## Computed values of defect formation energy, gap between filled and empty levels and outward shift of the neighbours for point defects in crystals that contain zinc

The table lists the defect formation energy, gap between filled and empty levels and outward shift of the neighbours of 6 point defects in crystals that contain zinc, all calculated with PBEsol in the unnamed plane-wave code.

| crystal | crystal structure | defect | defect formation energy (eV) | gap between filled and empty levels (eV) | mean outward shift of neighbours (Å) |
|---|---|---|---|---|---|
| ZnCdSeS | Pmm2 | Zn-on-Cd antisite, +0.75% biaxial strain in the (100) plane, cell of 32 atoms | -0.195 | 0.831 | -0.152 |
| ZnCd3Te2S2 | Cmm2 | Cd vacancy (site 1 of 2), cell of 31 atoms | 2.327 | 0.339 | -0.326 |
| ZnHg2Te3 | C2 | Zn-on-Hg antisite, cell of 24 atoms | -0.193 | 0.302 | -0.189 |
| MgZn2Te3 | Cm | Mg vacancy (site 1 of 2), cell of 35 atoms | 3.200 | 0.000 | -0.298 |
| Zn3Hg2S5 | R3m | Hg-on-S antisite (site 2 of 5), cell of 30 atoms | 3.988 | 0.000 | 0.263 |
| Zn3HgS4 | P-4m2 | Hg vacancy, +1.2% biaxial strain in the (001) plane, cell of 31 atoms | 2.618 | 0.000 | -0.180 |

Of the crystals in the table, 3 contain mercury. Their gap between filled and empty levels averaged 0.101 eV, whereas the others averaged 0.390 eV. Crystals with a larger gap between filled and empty levels mostly had a lower defect formation energy. One counterexample was the Cd vacancy in ZnCd3Te2S2, whose gap between filled and empty levels of 0.339 eV was larger than that of the Zn-on-Hg antisite in ZnHg2Te3, at 0.302 eV. Its defect formation energy, 2.327 eV, was nevertheless higher than the -0.193 eV found for the Zn-on-Hg antisite in ZnHg2Te3.

The defects were neutral, and their energies were for atoms exchanged with the pure elements.